The formation energy and mean nearest-neighbour distance of 10 crystals that contain boron were computed with r2SCAN in GPAW 26.7.0. The table collects the results.

```
crystal	formation energy (eV/atom)	mean nearest-neighbour distance (Å)
Mo3B2C (Amm2)	-0.070	1.9022
TiVB2 (C2/m)	-0.868	2.0295
ScAl2B5As8 (Cm)	-0.051	2.1816
Ta5SiB2 (I4/mcm)	-0.729	2.3641
AlBAs2 (P3m1)	-0.116	2.2014
CaB6 (Pm-3m)	-0.472	1.8676
CdB2H8 (P4_2nm)	-0.032	1.2945
SrAl2B2S7 (R32)	-1.066	1.9940
NiPd7B4 (Cm)	-0.231	2.0647
Ga2BSbAs2 (I-4m2)	-0.014	2.3571
```

The mean nearest-neighbour distance and the formation energy show no clear relation in this table. Averaged over the 3 crystals that contain arsenic, the formation energy is -0.060 eV/atom. The other crystals average -0.495 eV/atom. Ga2BSbAs2 has the highest formation energy, at -0.014 eV/atom, and SrAl2B2S7 the lowest, at -1.066 eV/atom. Although TiVB2 and NiPd7B4 have similar mean nearest-neighbour distances, 2.0295 Å and 2.0647 Å, their formation energies of -0.868 eV/atom and -0.231 eV/atom are clearly different.